What follows are calculated band gap and mean nearest-neighbour distance for 10 films that contain aluminium. I did the calculations in GPAW at the LDA level.

| crystal | crystal structure | film | band gap (eV) | mean nearest-neighbour distance (Å) |
|---|---|---|---|---|
| Al3Co(111) | Cu3Au type | 10.8 Å | 0.0 | 2.5330 |
| Al5In2(100) | C2/m | 4.5 Å | 0.0 | 2.7910 |
| Al2Ru(110) | antifluorite | 10.2 Å | 0.0 | 2.4565 |
| Al2CuAg(110) | P4mm | 8.0 Å | 0.0 | 2.5882 |
| Na2ZnAlSi2(100) | – | 8 Å, Zn at the surface | 0.0 | 2.6402 |
| AlRu(110) | CsCl type | 6.3 Å | 0.0 | 2.5405 |
| AlBAs2(11-20) | R3m | 16.4 Å | 0.1 | 2.1421 |
| Al2PN(11-20) | P3m1 | 5.2 Å | 1.4 | 1.9542 |
| AlGaSbAs(11-20) | P3m1 | 4.1 Å | 1.6 | 2.4334 |
| AlP(11-20) | wurtzite | 3.9 Å | 2.1 | 2.2824 |

The spread in mean nearest-neighbour distance is set by Al5In2(100), at 2.7910 Å, and Al2PN(11-20), at 1.9542 Å. As far as I can see, mean nearest-neighbour distance tends to drop as band gap rises in this set. An exception I noticed is AlGaSbAs(11-20): its band gap of 1.6 eV is above the 0.1 eV of AlBAs2(11-20), but its mean nearest-neighbour distance, 2.4334 Å, is larger than the 2.1421 Å I get for AlBAs2(11-20).